### Calculated defect formation energy and outward shift of the neighbours of point defects in crystals that contain silicon

We calculated the defect formation energy and outward shift of the neighbours of 11 point defects in crystals that contain silicon. The method was PET-OMat-S, and the program was UPET 0.3.1. The results are in the table.

```json
[
  {"crystal": "MnNi2Si", "crystal structure": "Heusler", "defect": "Mn-on-Si antisite, cell of 32 atoms", "defect formation energy (eV)": 1.8, "mean outward shift of neighbours (Å)": 0.056},
  {"crystal": "Si7Ge5", "crystal structure": "P3m1", "defect": "Ge-on-Si antisite (site 1 of 7), cell of 36 atoms", "defect formation energy (eV)": 0.0, "mean outward shift of neighbours (Å)": 0.043},
  {"crystal": "NiPtIr2Si4", "crystal structure": "Pm", "defect": "Si vacancy (site 4 of 4), cell of 31 atoms", "defect formation energy (eV)": 2.8, "mean outward shift of neighbours (Å)": 0.009},
  {"crystal": "SiO2", "crystal structure": "P3_121", "defect": "Si vacancy, cell of 26 atoms", "defect formation energy (eV)": 15.9, "mean outward shift of neighbours (Å)": -0.079},
  {"crystal": "TiPtSi", "crystal structure": "I-4m2", "defect": "Pt-on-Ti antisite, −0.8% biaxial strain in the (001) plane, cell of 24 atoms", "defect formation energy (eV)": 3.3, "mean outward shift of neighbours (Å)": 0.076},
  {"crystal": "Si5C", "crystal structure": "P-6m2", "defect": "Si-on-C antisite, cell of 36 atoms", "defect formation energy (eV)": -1.9, "mean outward shift of neighbours (Å)": 0.304},
  {"crystal": "Si4GeC3", "crystal structure": "P-4m2", "defect": "Ge vacancy, cell of 31 atoms", "defect formation energy (eV)": -2.3, "mean outward shift of neighbours (Å)": -0.262},
  {"crystal": "Si2GeN4", "crystal structure": "P1", "defect": "N vacancy (site 9 of 16), cell of 27 atoms", "defect formation energy (eV)": 4.0, "mean outward shift of neighbours (Å)": -0.048},
  {"crystal": "SiGe", "crystal structure": "Cm", "defect": "Si vacancy (site 1 of 6), cell of 35 atoms", "defect formation energy (eV)": 2.7, "mean outward shift of neighbours (Å)": -0.225},
  {"crystal": "MgSiN2", "crystal structure": "I-42d", "defect": "Mg vacancy, cell of 31 atoms", "defect formation energy (eV)": 5.5, "mean outward shift of neighbours (Å)": 0.143},
  {"crystal": "Si7Sn", "crystal structure": "I-42m", "defect": "Si vacancy (site 2 of 3), cell of 31 atoms", "defect formation energy (eV)": 2.7, "mean outward shift of neighbours (Å)": -0.283}
]
```

The defect formation energy ranged from -2.3 eV for the Ge vacancy in Si4GeC3 to 15.9 eV for the Si vacancy in SiO2. Knowing the outward shift of the neighbours did not help to predict the defect formation energy here. The two were not clearly related. The defects were neutral. Their energies were taken for atoms exchanged with the pure elements.